For each of 9 crystals of space group P1 that contain selenium, lattice parameter a and lattice parameter b are given. These were obtained with PBE, run in SIESTA.

```
crystal,a (Å),b (Å)
Li2AsPSe4,5.5798,5.63
AlGaIn2SeS5,6.4877,6.50
Cs4GaB3Se12,6.4964,7.80
AlGaIn2Se3S3,6.5991,6.61
AlGaIn2Se4S2,6.6568,6.68
Cs4Ga3BSe12,6.8364,7.90
MgZn2HgSe2S2,7.1349,8.26
Mg3Zn3Hg2Se4S4,7.1678,8.30
Mg5ZnHg2Se4S4,7.2589,8.37
```

Of all entries, Mg5ZnHg2Se4S4 has the largest lattice parameter a (7.2589 Å) and Li2AsPSe4 the smallest (5.5798 Å). A tendency is seen: as the lattice parameter a rises, the lattice parameter b mostly rises with it. Compare AlGaIn2Se3S3 (lattice parameter a 6.5991 Å, lattice parameter b 6.61 Å) with Cs4GaB3Se12 (lattice parameter a 6.4964 Å, lattice parameter b 7.80 Å). AlGaIn2Se3S3 has the larger lattice parameter a, yet the smaller lattice parameter b.